Density of states near the Fermi level, c-axis product of resistivity and mean free path and basal-plane Drude plasma energy in a set of crystals of space group R3m

Using VASP with PBE, we calculated the density of states near the Fermi level, c-axis product of resistivity and mean free path and basal-plane Drude plasma energy for 6 crystals of space group R3m. The table shows what came out.

```
crystal   DOS within 0.2 eV of the Fermi level (states/eV per atom)  c-axis product of resistivity and mean free path (×10⁻¹⁶ Ω m²)  basal-plane Drude plasma energy (eV)
Al2Cu2Ag                                                       0.29                                                          11.423                                   7.1
Al3CuAg                                                        0.30                                                          10.008                                   7.2
TiNbCN                                                         0.36                                                          13.350                                   7.0
Al2NiCu                                                        0.47                                                          10.194                                   5.6
TaVMoC2                                                        0.66                                                           7.146                                   5.2
TiWMoC2                                                        0.69                                                           9.278                                   3.6
```

On the whole, the density of states near the Fermi level goes down as the basal-plane Drude plasma energy goes up: where the basal-plane Drude plasma energy is higher, the density of states near the Fermi level tends to be lower. Al3CuAg and Al2Cu2Ag go against this. Although Al3CuAg has the higher basal-plane Drude plasma energy of the two, 7.2 eV against 7.1 eV, its density of states near the Fermi level is higher, 0.30 states/eV per atom against 0.29 states/eV per atom. Among the crystals that contain carbon, 3 in all, the mean density of states near the Fermi level is 0.57 states/eV per atom, while the remaining crystals average 0.35 states/eV per atom. The density of states near the Fermi level spans from 0.29 states/eV per atom for Al2Cu2Ag to 0.69 states/eV per atom for TiWMoC2.